This entry collects minimum optical phonon frequency, formation energy and maximum zone-centre phonon frequency without LO shift of 7 crystals of two elements. We calculated everything with PBEsol, using the unnamed code.

| crystal | min. optical phonon at Γ (cm⁻¹) | formation energy (eV/atom) | max. phonon at Γ, no LO shift (cm⁻¹) |
|---|---|---|---|
| In2O3 (C2/m) | 44 | -1.56 | 624.46 |
| Ni2O3 (R-3c) | 234 | -0.85 | 608.09 |
| Mn2B (I4/mcm) | 243 | -0.50 | 636.34 |
| Al3Mo (I4/mmm) | 198 | -0.25 | 379.22 |
| Al7Si (P4/mmm) | 135 | 0.03 | 336.72 |
| RhRu3 (Cu3Au type) | 127 | 0.08 | 181.02 |
| NbCu2 (Immm) | 127 | 0.10 | 231.53 |

- NbCu2 comes out with the highest formation energy, 0.10 eV/atom. The lowest formation energy belongs to In2O3, at -1.56 eV/atom.
- There is a general tendency for a higher formation energy to come with a lower maximum zone-centre phonon frequency without LO shift.
- Compare Mn2B with In2O3: formation energy is -0.50 eV/atom and -1.56 eV/atom, maximum zone-centre phonon frequency without LO shift is 636.34 cm⁻¹ and 624.46 cm⁻¹. So Mn2B has the higher formation energy but the higher maximum zone-centre phonon frequency without LO shift.